Results for films with (010) faces: electron affinity, minimum direct gap and ionisation energy

In this table you will find 8 films with (010) faces. I computed their electron affinity, minimum direct gap and ionisation energy with WC, running GPAW. For the structures I relied on a prior relaxation with r2SCAN, a separate method from the one behind these numbers.

| crystal | crystal structure | film | electron affinity (eV) | minimum direct gap (eV) | ionisation energy (eV) |
|---|---|---|---|---|---|
| SiGeO4(010) | Cmmm | 6.1 Å | 5.33 | 2.6 | 8.0 |
| SnSiO4(010) | P2_12_12 | 7.4 Å | 5.29 | 1.6 | 6.8 |
| ZrGeO4(010) | P2_1/c | 7.0 Å | 4.62 | 2.8 | 7.4 |
| CdPbAsP(010) | Cc | 12.9 Å | 4.59 | 0.3 | 4.9 |
| GaIn2P3(010) | Imm2 | 6.1 Å | 4.39 | 1.0 | 5.0 |
| CuAsS(010) | Pnma | 5.6 Å | 4.00 | 0.9 | 4.9 |
| Ge2BiSbTe5(010) | Cm | 12.1 Å | 3.88 | 0.7 | 4.5 |
| Sr3As4(010) | Fdd2 | 13.3 Å | 2.71 | 0.7 | 3.4 |

I find the largest minimum direct gap for ZrGeO4(010), at 2.8 eV, and the smallest for CdPbAsP(010), at 0.3 eV. As a rough rule, the higher the ionisation energy, the larger the minimum direct gap, with some exceptions. I would point to CdPbAsP(010) and Ge2BiSbTe5(010) as a case that goes against this. Although CdPbAsP(010) has the higher ionisation energy (4.9 eV, compared with 4.5 eV), its minimum direct gap (0.3 eV) is smaller than that of Ge2BiSbTe5(010) (0.7 eV).